Formation energy, density of states near the Fermi level and mean nearest-neighbour distance across a set of crystals of space group R-3m

Using r2SCAN calculations run in the unnamed plane-wave code, the formation energy, density of states near the Fermi level and mean nearest-neighbour distance were determined for 11 crystals of space group R-3m. The results are shown below. Of the quantities in the table, the mean atomic mass is the one that follows from the formula rather than from a calculation.

```
crystal,formation energy (eV/atom),mean atomic mass (u),DOS within 0.2 eV of the Fermi level (states/eV per atom),mean nearest-neighbour distance (Å)
WB3,-0.313,54,0.09,1.870
ZnCd3Se4,-0.615,90,0.21,2.780
Ca2Pd3Ge,-0.811,79,0.28,2.744
Hf2Nb3N5,-1.436,71,0.39,2.219
MgGa3Ni4,-0.354,59,0.42,2.449
Sc4Zn2CuIr,-0.591,71,0.48,2.816
Mg2Ni3N,0.175,40,0.50,2.307
TiAl4,-0.107,31,0.51,2.778
Fe4C3O,0.206,34,0.63,1.980
AgMo,0.565,102,0.71,2.753
TiAl,-0.203,37,1.04,2.858
```

Sorting the crystals by density of states near the Fermi level reveals a general tendency for the formation energy to be higher where the density of states near the Fermi level is higher. Comparing Hf2Nb3N5 with WB3 shows a departure from the tendency: Hf2Nb3N5 has the higher density of states near the Fermi level (0.39 states/eV per atom versus 0.09 states/eV per atom) but the lower formation energy (-1.436 eV/atom versus -0.313 eV/atom). Of the crystals listed, TiAl has the highest density of states near the Fermi level (1.04 states/eV per atom), while the lowest density of states near the Fermi level belongs to WB3 (0.09 states/eV per atom).